For 16 point defects in crystals that contain bismuth, the distance to the site's neighbours and change in volume per atom were calculated with PET-OMat-S+D3(BJ). The calculations were performed with UPET 0.3.1, and the results are collected in the table.

```
crystal      crystal structure                      defect  mean distance to neighbours (Å)  change in volume (%)
Na3Bi                    Fm-3m  Te-doped, cell of 32 atoms                             3.26                   0.2
Si3Bi2O9                P6_3/m  Hf-doped, cell of 28 atoms                             2.00                  -2.5
BiSbS2I2                Pmc2_1  Pb-doped, cell of 24 atoms                             2.85                   0.1
BiSbBr6                     R3  Pb-doped, cell of 32 atoms                             3.01                   1.8
Bi2Te2S                   R-3m                    14.3% Si                             2.92                  -1.0
BiVO4                   I4_1/a                     3.12% S                             2.25                   2.1
BiSe                     P-3m1                    4.17% Sb                             2.93                  -0.3
BiSbTeSe2                  R3m                    14.3% Ti                             2.72                  -1.5
Bi2Te3                    R-3m  Mn-doped, cell of 35 atoms                             2.88                  -1.8
BiSb3Te4Se2                R3m                    11.1% Sn                             3.06                  -0.6
NaBiCl2F2                 P4mm   S-doped, cell of 24 atoms                             3.11                  -0.2
YAl2BiO6                   R32  Sr-doped, cell of 40 atoms                             2.42                   0.8
BiI                        P-1  Te-doped, cell of 32 atoms                             3.00                  -1.4
Bi2SeO2                 I4/mmm   P-doped, cell of 25 atoms                             2.59                   4.7
YPtBi             half-Heusler                      25% Cu                             2.85                  -1.0
K3Bi                  P6_3/mmc  Se-doped, cell of 24 atoms                             3.76                  -2.4
```

When the crystals are compared by change in volume per atom, no consistent trend in the distance to the site's neighbours is observed.